Calculated values only: mean nearest-neighbour distance and density of 19 crystals of space group Imma, obtained with MACE 0.3.16 at the MACE-MPA-0 level. No calculation lies behind the mean atomic mass. It is fixed by the composition in the formula.

\begin{tabular}{lrrr}
\hline
crystal & mean atomic mass (u) & mean nearest-neighbour distance (Å) & density (g/cm³) \\
\hline
Si2GeN4 & 26.4 & 1.8342 & 4.9 \\
Ge2SiN4 & 32.8 & 1.9059 & 5.7 \\
Mg2NbO4 & 29.4 & 2.0177 & 4.2 \\
LiBiTeO6 & 48.8 & 2.0405 & 5.0 \\
MgZrO3 & 32.7 & 2.0624 & 4.4 \\
Li2NbMnO4 & 28.2 & 2.0936 & 4.4 \\
SrTiO3 & 36.7 & 2.1079 & 5.0 \\
WMoN & 97.9 & 2.1103 & 13.3 \\
ScGaN2 & 35.7 & 2.1780 & 5.5 \\
SrHfO3 & 62.8 & 2.1799 & 7.5 \\
SrZrO3 & 45.4 & 2.2044 & 5.2 \\
Zr3NbN4 & 52.8 & 2.2404 & 7.3 \\
BaSnO3 & 60.8 & 2.2637 & 6.9 \\
Si2Ge & 42.9 & 2.3853 & 3.3 \\
Cd3SiO & 76.3 & 2.4264 & 6.7 \\
FeCo & 57.4 & 2.4632 & 8.2 \\
MnFe2Co & 56.4 & 2.4724 & 8.1 \\
LaZn2 & 89.9 & 2.8377 & 6.6 \\
LaAu2 & 177.6 & 2.9447 & 12.1 \\
\hline
\end{tabular}

At 2.9447 Å, the mean nearest-neighbour distance of LaAu2 is the largest in the set, while Si2GeN4 sits at the bottom with 1.8342 Å. In general, mean atomic mass and mean nearest-neighbour distance go up together here, with a few departures. WMoN and Si2Ge go against this: WMoN has the higher mean atomic mass (97.9 u against 42.9 u), yet its mean nearest-neighbour distance is smaller, 2.1103 Å against 2.3853 Å. Here too the tendency breaks down. With 48.8 u, LiBiTeO6 has a higher mean atomic mass than ScGaN2 (35.7 u). Its mean nearest-neighbour distance of 2.0405 Å is nonetheless smaller than the 2.1780 Å found for ScGaN2. No steady trend in mean nearest-neighbour distance appears down the group in SrTiO3 2.1079 Å, SrZrO3 2.2044 Å, SrHfO3 2.1799 Å.